## The minimum direct gaps of crystals that contain selenium

Calculations with PW91, run in VASP, supply the minimum direct gaps of the 20 crystals that contain selenium in the table. All calculations start from structures that PBE had already relaxed. We derive the mean atomic mass from the formula rather than from the calculations.

```
crystal       structure  mean atomic mass (u)  minimum direct gap (eV)
PbSeO3           P2_1/m                 66.83                     2.80
Rb3TaSe4          I-42m                 94.15                     2.35
Rb3NbSe4          I-42m                 83.15                     2.06
LiInSe2           I-42d                 69.93                     1.57
GeSe2              Fdd2                 76.86                     1.55
Rb3SbSe4          I-42m                 86.76                     1.51
KNbCu2Se4          Ama2                 71.87                     1.45
KInSe2            I-42d                 77.97                     1.41
Rb3VSe4           I-42m                 77.90                     1.34
Zn3SeS2            C222                 56.54                     1.03
ZnIn2Se4            I-4                 87.27                     0.96
BiSbSe3            Pnma                113.53                     0.95
Cs2Se3           Cmc2_1                100.55                     0.85
Sn2Pb4TeSeS4       Amm2                116.75                     0.82
ScSnSe2I          I-4m2                 89.70                     0.70
MgPb4Te2Se3         R3m                134.52                     0.65
Pb3TeSe2           C2/m                151.19                     0.53
Pb4SeS3            R-3m                125.49                     0.44
Pb3SeS2            C2/m                127.45                     0.42
Ge6Te3Se2S           C2                 84.05                     0.26
```

PbSeO3 has the largest minimum direct gap in the table, 2.80 eV, and Ge6Te3Se2S the smallest, 0.26 eV. On the whole, the mean atomic mass falls as the minimum direct gap rises: where the minimum direct gap is larger, the mean atomic mass is mostly lower.

Rb3TaSe4 and Zn3SeS2 run against this trend: Rb3TaSe4 has the larger minimum direct gap (2.35 eV against 1.03 eV), yet its mean atomic mass is higher, 94.15 u against 56.54 u. A further exception involves BiSbSe3 and Ge6Te3Se2S. The minimum direct gap of BiSbSe3 is larger than that of Ge6Te3Se2S (0.95 eV versus 0.26 eV), but the mean atomic mass of BiSbSe3, at 113.53 u, is higher than the 84.05 u of Ge6Te3Se2S. A mean minimum direct gap of 1.81 eV characterizes the 4 crystals that contain rubidium, while the remaining crystals average 1.02 eV.